Using GPAW 26.7.0 at the revPBE level, we obtain the band gap, effective electron mass and effective hole mass for 10 crystals of space group P3m1. The table below summarizes them. The geometries rest on PBE, with which we relax each crystal before the calculations reported here. We derive the mean atomic mass from the formula alone, not from the calculations.

| crystal | band gap (eV) | mean atomic mass (u) | electron mass (mₑ) | hole mass (mₑ) |
|---|---|---|---|---|
| Zn6TeSe5 | 0.503 | 76.23 | 0.10 | 0.294 |
| AlGaInP3 | 1.116 | 50.74 | 0.12 | 0.245 |
| Zn2Cd2SeS3 | 1.202 | 66.34 | 0.13 | 0.345 |
| Mg3Zn2CdSe6 | 1.340 | 65.83 | 0.14 | 0.479 |
| Mg6TeSe5 | 1.747 | 55.69 | 0.20 | 0.541 |
| Mg3Zn2CdS6 | 2.026 | 42.37 | 0.21 | 0.663 |
| AlB2SbP2 | 0.643 | 38.72 | 0.36 | 0.281 |
| NaLiSO | 0.441 | 19.50 | 0.62 | 1.258 |
| Cd3Sn3Se5S | 0.623 | 93.36 | 0.82 | 0.903 |
| RbLiSO | 1.048 | 35.12 | 1.01 | 2.869 |

For the band gap, Mg3Zn2CdS6 marks the upper end of the table at 2.026 eV, and NaLiSO marks the lower end at 0.441 eV. The effective electron mass does not follow the band gap in any evident way here.